Crystals that contain indium: calculated degree of spin polarisation near the Fermi level, density and mean nearest-neighbour distance

For 7 crystals that contain indium, the table reports degree of spin polarisation near the Fermi level, density and mean nearest-neighbour distance. All entries come from PBEsol calculations run in VASP.

| crystal | structure | degree of spin polarisation (%) | density (g/cm³) | mean nearest-neighbour distance (Å) |
|---|---|---|---|---|
| MnAlInNi | P4/mmm | 5 | 7.7 | 2.585 |
| InFe2O4 | R-3m | 87 | 5.8 | 1.998 |
| GdScIn | P6_3/mmc | 55 | 7.0 | 3.078 |
| InNi3Cu3Sn | Pmm2 | 10 | 8.6 | 2.431 |
| ScCrInC | P-6m2 | 37 | 6.3 | 2.308 |
| CrInFeCu | P4mm | 30 | 8.5 | 2.558 |
| MnInPd2 | Heusler | 22 | 10.1 | 2.731 |

InFe2O4 has the highest degree of spin polarisation near the Fermi level in the table, at 87 %, and MnAlInNi the lowest, at 5 %. As a rule, though not always, the entries with a higher degree of spin polarisation near the Fermi level show a lower density. MnInPd2 and MnAlInNi run against this tendency: MnInPd2 has the higher degree of spin polarisation near the Fermi level of the two (22 % against 5 %), yet its density is higher (10.1 g/cm³ against 7.7 g/cm³).